Table of distance to the site's neighbours and change in volume per atom for point defects in crystals that contain indium

The following 15 point defects in crystals that contain indium were calculated with PET-OMAD-S, using UPET 0.3.1. For each crystal the table shows the distance to the site's neighbours and change in volume per atom.

```
crystal    crystal structure                                                              defect  mean distance to neighbours (Å)  change in volume (%)
In6SbAsP4               C222                                          Pb-doped, cell of 24 atoms                             2.75                   1.3
YScInN3                 P3m1                                          Hf-doped, cell of 24 atoms                             2.24                  -1.7
InAuO2                  R-3m                                                             12.5% N                             2.12                  -0.1
GaInSbP                 P3m1  As-doped, +2% biaxial strain in the (0001) plane, cell of 36 atoms                             2.66                   0.2
CuInS2                 I-42d                                          Li-doped, cell of 32 atoms                             2.37                   0.7
GaInSb2                  R3m                                          Pb-doped, cell of 28 atoms                             2.88                   0.9
InSb                wurtzite                                          Te-doped, cell of 36 atoms                             2.93                   0.3
AlInSbAs                 R3m                                                              25% Se                             2.81                   0.7
InAs                    R-3m                   12.5% Sn, +0.8% biaxial strain in the (111) plane                             2.83                   0.2
GaInAs2                   Cm                                                             8.33% S                             2.58                  -0.4
AlIn3As4                 R3m                                                            6.25% Si                             2.51                   0.0
ScInN2                    C2                                          Zr-doped, cell of 36 atoms                             2.23                   0.5
GaIn3AsP3               Pmm2                                                            16.7% Cd                             2.54                  -0.4
Mg10InAs                Amm2                                                              10% Cd                             3.10                  -0.9
Mg5In                  P-62m                                          Si-doped, cell of 36 atoms                             3.08                  -1.3
```

The change in volume per atom ranges from -1.7 % for Hf-doped YScInN3 to 1.3 % for Pb-doped In6SbAsP4. We see no clear trend connecting the distance to the site's neighbours to the change in volume per atom here. Averaged over the 5 crystals that contain antimony, the change in volume per atom is 0.7 %. For the remaining crystals the mean is -0.3 %.